For 6 point defects in crystals that contain fluorine, the maximum gap near the Fermi level, defect formation energy and maximum atomic spin moment were calculated with PBEsol using ABINIT, and the results are gathered in the following table.

| crystal | crystal structure | defect | max. gap near the Fermi level (eV) | defect formation energy (eV) | max. spin moment of an atom (μB) |
|---|---|---|---|---|---|
| KHF2 | I4/mcm | K vacancy, cell of 31 atoms | 7.32 | 6.8 | 0.1 |
| Cs2HfF6 | P-3m1 | F vacancy, cell of 26 atoms | 5.70 | 6.5 | 0.2 |
| PH4F | P6_3mc | F vacancy, cell of 35 atoms | 2.65 | 5.5 | 0.4 |
| SrF2 | fluorite | F vacancy, cell of 23 atoms | 5.34 | 6.6 | 0.0 |
| Li4AgF5 | C2/m | Li vacancy (5-fold site), cell of 29 atoms | 2.92 | 4.8 | 0.2 |
| BaPbF6 | R-3m | F interstitial, +1.6% biaxial strain in the (0001) plane, cell of 25 atoms | 4.25 | 0.8 | 0.4 |

- Within this set, the K vacancy in KHF2 has the largest maximum gap near the Fermi level, at 7.32 eV, whereas the F vacancy in PH4F has the smallest maximum gap near the Fermi level, at 2.65 eV.
- In most cases, a crystal whose maximum gap near the Fermi level is larger than that of another also has the higher defect formation energy of the two, though some pairs depart from this pattern.
- An exception can be seen in the F interstitial in BaPbF6 compared with the F vacancy in PH4F, since the F interstitial in BaPbF6 has a larger maximum gap near the Fermi level (4.25 eV as opposed to 2.65 eV) but a lower defect formation energy (0.8 eV as opposed to 5.5 eV).

The defect energies are those of neutral defects, with atoms exchanged with the pure elements.